Calculated values for crystals of space group P-43m that contain selenium: lattice parameter a, bulk modulus and shear modulus

The table that follows gives calculated values of lattice parameter a, bulk modulus and shear modulus for 6 crystals of space group P-43m that contain selenium. All calculations were run in the unnamed plane-wave code with r2SCAN.

```
crystal   a (Å)  bulk modulus (GPa)  shear modulus (GPa)
NbAu3Se4  6.062                33.8                   17
FeCu3Se4  5.528                34.5                   18
Mg3ZnSe4  5.878                53.0                   20
ZnHg3Se4  6.051                53.3                   16
ZnCd3Se4  6.015                54.6                   18
ZnBe3Se4  5.294                75.7                   47
```

The largest lattice parameter a in the table, 6.062 Å, belongs to NbAu3Se4, whereas ZnBe3Se4 has the smallest, 5.294 Å. The table shows a general tendency for the lattice parameter a to decrease with increasing shear modulus, even if individual crystals depart from it. The tendency is not without exceptions. Thus NbAu3Se4 has a higher shear modulus than ZnHg3Se4 (17 GPa against 16 GPa), yet its lattice parameter a is larger: 6.062 Å compared with 6.051 Å.